**Table of surface energy and mean nearest-neighbour distance: films that contain phosphorus**

I used UPET with PET-OMAD-S+D3(BJ) to calculate the surface energy and mean nearest-neighbour distance of the 13 films that contain phosphorus in this table.

| crystal | crystal structure | film | surface energy (J/m²) | mean nearest-neighbour distance (Å) |
|---|---|---|---|---|
| AlGaPN(11-20) | P3m1 | 3.5 Å | 0.807 | 1.92 |
| BP(110) | zinc blende | 16.0 Å | 2.708 | 1.93 |
| AlB2P3(11-20) | P3m1 | 3.4 Å | 1.215 | 1.93 |
| Al3AsPN(11-20) | P3m1 | 7.3 Å | 0.743 | 2.10 |
| Ag3PS4(100) | Pmn2_1 | 11.3 Å | 0.684 | 2.20 |
| Al2GaP3(100) | Imm2 | 3.9 Å | 1.065 | 2.29 |
| AlP(11-20) | wurtzite | 11.6 Å | 1.216 | 2.33 |
| Al5AsP4(11-20) | R3m | 5.9 Å | 1.278 | 2.34 |
| Al5As2P3(11-20) | R3m | 5.9 Å | 1.220 | 2.35 |
| Ga5As3P2(100) | Imm2 | 5.9 Å | 1.045 | 2.36 |
| Al4SbAsP2(010) | Cm | 6.1 Å | 1.066 | 2.39 |
| In2AsP(11-20) | R3m | 8.5 Å | 0.841 | 2.55 |
| SrIn2P2(11-20) | P6_3/mmc | 8.2 Å | 1.105 | 2.59 |

Set side by side, the surface energies and mean nearest-neighbour distances of these crystals show no clear pattern. AlB2P3(11-20) and Al5As2P3(11-20) have nearly the same surface energy (1.215 J/m² and 1.220 J/m²) but clearly different mean nearest-neighbour distances: 1.93 Å and 2.35 Å.